The table below lists the effective electron mass and mean nearest-neighbour distance of 18 crystals of space group Cmc2_1, which I calculated with r2SCAN in the unnamed plane-wave code.

```
crystal    electron mass (mₑ)  mean nearest-neighbour distance (Å)
Sr2ZnAsP                 0.18                                2.726
ZnCd2Te3                 0.10                                2.712
CdHg2S3                  0.06                                2.551
Ag2SnSeS2                0.09                                2.467
Ga3As2P                  0.16                                2.391
Ag2SiSe3                 0.15                                2.381
Ag5PS4                   0.35                                2.362
Cu2GeSe2S                0.07                                2.300
Ga2BP3                   0.30                                2.107
SrZnF4                   0.54                                2.073
LaSbO4                   0.56                                2.035
Ti2SN2                   0.96                                1.975
La2Ti2O7                 1.56                                1.975
Si2SnC3                  0.34                                1.934
Zn2GaNO2                 0.18                                1.919
Mg2AsN3                  0.29                                1.875
NbAlO4                   2.40                                1.826
Li2GeO3                  0.53                                1.802
```

Of all entries, Sr2ZnAsP shows the largest mean nearest-neighbour distance (2.726 Å), while Li2GeO3 shows the smallest mean nearest-neighbour distance (1.802 Å). Crystals with a larger effective electron mass tend to have a smaller mean nearest-neighbour distance, though not in every case. An example against the trend: Sr2ZnAsP has a larger effective electron mass than Cu2GeSe2S, 0.18 mₑ compared with 0.07 mₑ, and still a larger mean nearest-neighbour distance, 2.726 Å compared with 2.300 Å.